**Computed band gap on the k-point mesh, net spin moment per atom and formation energy for crystals that contain manganese**

I calculated the band gap on the k-point mesh, net spin moment per atom and formation energy of 11 crystals that contain manganese with PBE+U in VASP 6.6.1 and list the results in the table below. A gap below 0.1 eV counts as zero. I list the mean atomic mass for reference. It follows from the chemical formula rather than from the calculations.

\begin{tabular}{lrrrrr}
\hline
crystal & structure & mean atomic mass (u) & gap on the k-point mesh (eV) & net moment per atom (μB) & formation energy (eV/atom) \\
\hline
NaMnGeO4 & Cmcm & 31 & 0.0 & 0.57 & -2.033 \\
MnCrO3 & Pna2\_1 & 31 & 0.2 & 1.40 & -2.118 \\
Gd2Mn12As7 & P-6 & 71 & 0.0 & 0.65 & -0.362 \\
Mn2Ga4O9 & Pbam & 36 & 0.6 & 0.53 & -1.992 \\
CsMnGeO4 & Pna2\_1 & 46 & 1.1 & 0.57 & -2.034 \\
K3MnF7 & P4/mbm & 28 & 1.8 & 0.27 & -2.909 \\
EuHf3Mn4Ge4 & Pm & 100 & 0.0 & 0.00 & -0.359 \\
Sr3MnCr2O9 & P6\_3/mmc & 38 & 0.4 & 0.00 & -2.547 \\
Cs6Mn2O7 & P2\_1/c & 68 & 1.4 & 0.00 & -1.714 \\
Gd2MnGa6In2 & P4/mmm & 92 & 0.0 & 1.08 & -0.352 \\
Eu2Mn9Ru5 & I-42m & 81 & 0.0 & 0.56 & 0.326 \\
\hline
\end{tabular}

For NaMnGeO4 and CsMnGeO4, the band gaps on the k-point mesh (0.0 eV and 1.1 eV) differ clearly, although the formation energies (−2.033 eV/atom and −2.034 eV/atom) are nearly the same. In general, the band gap on the k-point mesh is smaller where the formation energy is higher, although the trend is not strict. Compare Cs6Mn2O7 and MnCrO3. The formation energy of Cs6Mn2O7 is higher (−1.714 eV/atom against −2.118 eV/atom), but its band gap on the k-point mesh is larger (1.4 eV against 0.2 eV), contrary to the tendency.